### Computed densities of states near the Fermi level for crystals that contain antimony

The table lists the densities of states near the Fermi level of 14 crystals that contain antimony, calculated with PBE in CP2K. All calculations start from structures previously relaxed with PBEsol. Unlike the other columns, the mean atomic mass does not come from the calculations but from the formula.

```
crystal            DOS within 0.2 eV of the Fermi level (states/eV per atom)  mean atomic mass (u)
Zr6AlSb (C2/m)                                                          1.09                  87.0
Mn2Cu2SbAs (P4mm)                                                       0.35                  72.3
Ag3Pd3Sb2 (I-4m2)                                                       0.49                 110.8
TaSbSe5 (I4mm)                                                          0.43                  99.7
AlNi2AuSb2 (R3m)                                                        0.41                  97.5
Au4Pb2SbP3 (Cm)                                                         0.34                 141.7
Cu3Pd3Sb2 (I-4m2)                                                       0.51                  94.2
BaInSb (I4_1md)                                                         0.48                 124.6
Ta3Sb (Pm-3n)                                                           0.36                 166.2
B3Sb2N5 (R3m)                                                           0.27                  34.6
CaTiCd4Sb4 (P2/m)                                                       0.38                 102.5
Hf3W3Sb2 (R32)                                                          0.44                 166.3
MoSb2 (Pnnm)                                                            0.84                 113.2
In4Ag3Sb (Pm)                                                           0.36                 113.1
```

Zr6AlSb marks the upper end of the density of states near the Fermi level range with 1.09 states/eV per atom, and B3Sb2N5 the lower end with 0.27 states/eV per atom. No systematic dependence of the density of states near the Fermi level on the mean atomic mass is apparent.